Calculated distance to the site's neighbours, substitution energy and change in volume per atom of point defects in crystals that contain nickel

For this report I calculated the distance to the site's neighbours, substitution energy and change in volume per atom of 7 point defects in crystals that contain nickel, using PBEsol in VASP 6.6.1, and the results are gathered in the table below.

| crystal | crystal structure | defect | mean distance to neighbours (Å) | substitution energy (eV) | change in volume (%) |
|---|---|---|---|---|---|
| Mg3Ni20B6 | Fm-3m | Pt-doped, cell of 29 atoms | 2.1601 | -0.177 | 2.032 |
| GeNi2O4 | spinel | Ga-doped, cell of 28 atoms | 1.8799 | -0.164 | -0.258 |
| NiO | R-3m | Cd-doped, cell of 28 atoms | 2.2450 | 0.124 | 3.384 |
| LaNi2As2 | P4/nmm | Co-doped, cell of 30 atoms | 2.4048 | 0.389 | -0.134 |
| VCo4Ni3Si4 | Pm | Al-doped, cell of 24 atoms | 2.5890 | 0.646 | 1.786 |
| ZnAl4Ni | I422 | Cu-doped, cell of 24 atoms | 2.5898 | 0.925 | 1.077 |
| Co2NiS4 | spinel | Sb-doped, cell of 28 atoms | 2.4658 | 2.380 | 5.888 |

The distance to the site's neighbours is largest for Cu-doped ZnAl4Ni, at 2.5898 Å, and smallest for Ga-doped GeNi2O4, at 1.8799 Å. On the whole, crystals with a higher substitution energy also have a larger distance to the site's neighbours, although the pattern is not perfect. One exception concerns Ga-doped GeNi2O4 and Pt-doped Mg3Ni20B6. The substitution energy is higher for Ga-doped GeNi2O4 (-0.164 eV) than for Pt-doped Mg3Ni20B6 (-0.177 eV), while the distance to the site's neighbours of Ga-doped GeNi2O4, at 1.8799 Å, is smaller than that of Pt-doped Mg3Ni20B6, at 2.1601 Å.